# Computed bulk modulus, elastic constant C33 and formation energy for a set of crystals that contain hydrogen

The data set covers 15 crystals that contain hydrogen. For each of them the bulk modulus, elastic constant C33 and formation energy were calculated in UPET with PET-OMat-S, and the results are listed in the table.

| crystal | structure | bulk modulus (GPa) | C33 (GPa) | formation energy (eV/atom) |
|---|---|---|---|---|
| Li4GaH4 | I4/m | 33.6 | 75.7 | -0.24 |
| Sr4AlGa3Si4H4 | P3m1 | 51.2 | 63.9 | -0.42 |
| ThFe2H2 | P6/mmm | 109.4 | 212.7 | -0.13 |
| ZrV2H4 | I4_1/a | 162.1 | 242.8 | -0.34 |
| LiCu2H6 | P321 | 59.6 | 132.5 | 0.17 |
| LiScCoH5 | P4/nmm | 53.1 | 80.6 | -0.41 |
| SrPH | R3m | 34.8 | 50.4 | -0.77 |
| K2FeAgH6 | P4/mmm | 33.4 | 37.1 | 0.01 |
| TiNbH4 | R-3m | 157.4 | 209.9 | -0.38 |
| ZrHfV2H8 | R-3m | 142.0 | 188.9 | -0.34 |
| BaSiBH | P3m1 | 58.0 | 94.0 | -0.11 |
| Mg3H2Cl4 | I4/mmm | 25.2 | 64.4 | -1.29 |
| VAlHN2 | P-6m2 | 189.1 | 656.4 | -0.43 |
| SrLi2PbH6 | P4/mmm | 45.5 | 93.2 | -0.20 |
| CaGa2H2 | P-3m1 | 47.0 | 61.5 | -0.35 |

Looking at the bulk modulus and the elastic constant C33 side by side, the two tend to increase together: a higher bulk modulus mostly comes with a higher elastic constant C33. One departure from this trend is SrPH: its bulk modulus of 34.8 GPa is higher than that of Mg3H2Cl4 (25.2 GPa), yet its elastic constant C33, 50.4 GPa, is lower than the 64.4 GPa of Mg3H2Cl4. The same kind of departure appears when CaGa2H2 is compared with Li4GaH4. The bulk modulus of CaGa2H2 is higher, at 47.0 GPa versus 33.6 GPa, while its elastic constant C33 is lower, at 61.5 GPa versus 75.7 GPa. The bulk modulus ranges from 25.2 GPa for Mg3H2Cl4 up to 189.1 GPa for VAlHN2. Splitting the table into the 3 crystals that contain vanadium and all others gives mean bulk moduli of 164.4 GPa and 59.0 GPa, respectively.